Calculated volume per atom and Debye temperature for crystals that contain chromium

Each of the 11 crystals that contain chromium in this table has its volume per atom and Debye temperature given, calculated with PET-OMat-S in UPET.

```
crystal	structure	volume per atom (Å³)	elastic Debye temperature (K)
CrFeO3	R32	10.44	661.12
Cr2Al	I4/mmm	12.86	586.58
TiNb2CrN4	P2/m	10.10	580.37
MnCrP2	P-3m1	12.45	559.41
TaCrO4	Cmmm	11.29	523.55
Cr3Ru3P2	Pm	12.80	445.06
CrCo2CuO4	C2/m	10.54	433.42
Cr12CdHgGe2	Fm-3	12.94	421.33
Ta2CrMoP4	Pm	15.02	412.68
CrSe2O6	P2_1/c	15.27	315.30
MgCr4CuSe8	F-43m	21.20	267.17
```

Crystals with a higher Debye temperature mostly have a smaller volume per atom. Compare Cr2Al and CrCo2CuO4. The Debye temperature of Cr2Al is higher, 586.58 K against 433.42 K, but its volume per atom is larger: 12.86 Å³ against 10.54 Å³. The volume per atom ranges from 10.10 Å³ for TiNb2CrN4 up to 21.20 Å³ for MgCr4CuSe8. Some of these crystals exist only on paper, and calculations like these do not tell whether all of them can be made.